## Distance to the site's neighbours and change in volume per atom of point defects in crystals that contain germanium

Listed below are 14 point defects in crystals that contain germanium, each with its distance to the site's neighbours and change in volume per atom, all calculated with SevenNet-0 as implemented in SevenNet.

| crystal | crystal structure | defect | mean distance to neighbours (Å) | change in volume (%) |
|---|---|---|---|---|
| Si4GeC3 | P-43m | 8.33% N | 1.91 | −0.286 |
| SiGeO4 | Pmmm | 25% Fe | 1.94 | 1.609 |
| Ge2SiN4 | Imma | Al-doped, cell of 28 atoms | 2.00 | 1.421 |
| Mg2GeO4 | spinel | S-doped, cell of 56 atoms | 2.07 | 2.092 |
| GeO2 | P3_221 | 11.1% Bi | 2.13 | 5.891 |
| SiGe5Sn3C9 | P31m | In-doped, cell of 36 atoms | 2.18 | 0.282 |
| Ge5C3 | Pmm2 | 8.33% P | 2.33 | 3.225 |
| SiGe2Sn | P3m1 | P-doped, cell of 32 atoms | 2.38 | −0.608 |
| CeNi2Ge2 | I4/mmm | 10% Ga | 2.42 | 0.091 |
| SiGe | R3m | Al-doped, +0.5% biaxial strain in the (0001) plane, cell of 32 atoms | 2.46 | 0.436 |
| CaBe2Ge2 | P4/nmm | Al-doped, cell of 30 atoms | 2.50 | 2.130 |
| TiGe2 | Fddd | 12.5% Ta | 2.80 | 0.329 |
| WGe2 | Immm | Hf-doped, +0.8% biaxial strain in the (100) plane, cell of 27 atoms | 2.84 | 1.549 |
| VGe3 | Pm-3n | Al-doped, cell of 32 atoms | 2.90 | −0.769 |

No clear relation between the distance to the site's neighbours and the change in volume per atom is evident in this table.